# Calculated minimum direct gap and effective hole mass of crystals of three elements

The minimum direct gap and effective hole mass given here for 12 crystals of three elements were obtained by calculation, with optB88-vdW as the method and SIESTA as the code. These calculations start from structures relaxed in a preceding step with r2SCAN. The mean atomic mass is taken from the chemical formula and does not depend on the calculations.

| crystal | structure | minimum direct gap (eV) | mean atomic mass (u) | hole mass (mₑ) |
|---|---|---|---|---|
| GaAlAs2 | R3m | 1.0 | 61.64 | 0.156 |
| GaB4As5 | Cm | 1.1 | 48.76 | 0.247 |
| GaSb4As5 | Cm | 0.8 | 93.14 | 0.376 |
| HfSnO3 | cubic perovskite | 1.9 | 69.04 | 0.403 |
| Lu4Ti3O12 | R-3 | 2.7 | 54.50 | 0.939 |
| Ba3In2O6 | I4/mmm | 1.4 | 67.06 | 1.003 |
| MgTi2O5 | Cmcm | 2.9 | 25.00 | 1.073 |
| Al2Si2O7 | Fd-3m | 4.5 | 20.19 | 1.408 |
| HfTi3O8 | P-42m | 2.5 | 37.51 | 1.575 |
| HfGe3O8 | P-42m | 1.9 | 43.70 | 1.681 |
| AgTcO4 | I4_1/a | 1.7 | 44.81 | 2.083 |
| Ca2AuN | R3m | 0.9 | 72.78 | 3.129 |

Of the crystals in the table, Al2Si2O7 has the largest minimum direct gap, at 4.5 eV, and GaSb4As5 the smallest minimum direct gap, at 0.8 eV. Across the table, crystals with a higher mean atomic mass mostly have a smaller minimum direct gap, although the link is not strict.

A counterexample appears with HfSnO3 and GaB4As5: with 69.04 u against 48.76 u, HfSnO3 has the higher mean atomic mass, and still its minimum direct gap is larger, at 1.9 eV compared with 1.1 eV. The 8 crystals that contain oxygen have a mean minimum direct gap of 2.4 eV, while the remaining crystals average 1.0 eV.